**Calculated Fermi velocity, formation energy and mean nearest-neighbour distance for crystals of two elements**

Here is a table of 8 crystals of two elements with their Fermi velocity, formation energy and mean nearest-neighbour distance, all calculated with SG4 in VASP.

```
crystal            mean Fermi velocity (×10⁵ m/s)  formation energy (eV/atom)  mean nearest-neighbour distance (Å)
AlP (P6_3/mmc)                                4.4                      -0.267                                 2.34
BaGe2 (CdI2 type)                             4.5                      -0.584                                 2.81
Nb2W (I4/mmm)                                 5.5                      -0.036                                 2.77
BaSi2 (CdI2 type)                             5.9                      -0.454                                 2.68
GaP (rock salt)                               8.3                      -0.082                                 2.53
AlSb (Cmcm)                                   9.0                       0.006                                 2.80
GaAs (rock salt)                              9.6                      -0.059                                 2.64
GaSb (rock salt)                             12.0                       0.008                                 2.84
```

Crystals with a higher formation energy tend to have a higher Fermi velocity as well, though this is a tendency rather than a strict rule. The trend does not hold everywhere. Nb2W has a higher formation energy than GaP (-0.036 eV/atom vs. -0.082 eV/atom), and still its Fermi velocity (5.5 ×10⁵ m/s) is lower than that of GaP (8.3 ×10⁵ m/s). At the top end of the formation energy column sits GaSb with 0.008 eV/atom. At the bottom end sits BaGe2 with -0.584 eV/atom. The mean formation energy is -0.044 eV/atom for the 3 crystals that contain gallium and -0.267 eV/atom for all the others. Going down the group in the series GaP -0.082 eV/atom, GaAs -0.059 eV/atom, GaSb 0.008 eV/atom, the formation energy rises at every step.